Here we look at 10 crystals that contain niobium. Their elastic constant C44, density, bulk modulus and elastic constant C33 were calculated with PET-OMat-S, using UPET 0.3.1, and are collected in the table.

| crystal | structure | C44 (GPa) | density (g/cm³) | bulk modulus (GPa) | C33 (GPa) |
|---|---|---|---|---|---|
| Hf4NbC5 | I4/mmm | 158 | 11.723 | 242.40 | 520 |
| Ta4Nb3C7 | R-3m | 206 | 11.389 | 301.72 | 480 |
| Zr2HfTaNb2N6 | P3m1 | 167 | 9.807 | 266.17 | 350 |
| Nb2RuC | P6_3/mmc | 60 | 8.780 | 231.72 | 410 |
| Ti3NbCo8 | P-4m2 | 114 | 7.943 | 183.80 | 292 |
| NbP | I4_1md | 110 | 6.367 | 180.25 | 250 |
| Nb5S4 | I4/m | 85 | 6.239 | 138.24 | 253 |
| Ba2TiNbO6 | P4/mmm | 94 | 6.170 | 161.52 | 287 |
| NaNbSe2 | P6_3/mmc | 34 | 5.430 | 65.60 | 112 |
| YNbSN2 | P-6m2 | 50 | 5.301 | 151.80 | 241 |

If we order the crystals by density, the elastic constant C33 mostly increases along the list as well. Not every pair follows this. Although NbP has a higher density than Ba2TiNbO6 (6.367 g/cm³ against 6.170 g/cm³), its elastic constant C33 is lower (250 GPa against 287 GPa). Of the crystals in the table, Hf4NbC5 has the highest density, 11.723 g/cm³, and YNbSN2 the lowest, 5.301 g/cm³.